The following table gives band gap, ionisation energy and electron affinity for each of 7 films with (001) faces that contain oxygen, as calculated at the TPSS level in VASP. Structural relaxation had been done separately, with PBEsol, prior to the calculations reported here.

| crystal | crystal structure | film | band gap (eV) | ionisation energy (eV) | electron affinity (eV) |
|---|---|---|---|---|---|
| HfO2(001) | P2_1/c | 5.2 Å | 4.6 | 7.1 | 2.527 |
| GaInO3(001) | C2/m | 11.8 Å | 0.8 | 6.5 | 5.780 |
| TaInO4(001) | P2/c | 10.3 Å | 3.0 | 6.7 | 3.763 |
| Sr2TiO4(001) | I4/mmm | 6.3 Å | 2.1 | 4.0 | 1.907 |
| TiGeO4(001) | P2_1/c | 4.9 Å | 2.6 | 7.1 | 4.505 |
| HfTiO4(001) | – | 7 Å, O at the surface | 3.2 | 7.2 | 4.002 |
| TiO2(001) | Pnma | 4.5 Å | 2.3 | 6.4 | 4.025 |

The ionisation energy and the band gap tend to rise together: a higher ionisation energy usually comes with a larger band gap. Against this trend, GaInO3(001) has a higher ionisation energy than Sr2TiO4(001) (6.5 eV versus 4.0 eV), and still the band gap of GaInO3(001) is smaller: 0.8 eV against 2.1 eV. Among these crystals, HfTiO4(001) has the highest ionisation energy (7.2 eV), while Sr2TiO4(001) has the lowest (4.0 eV).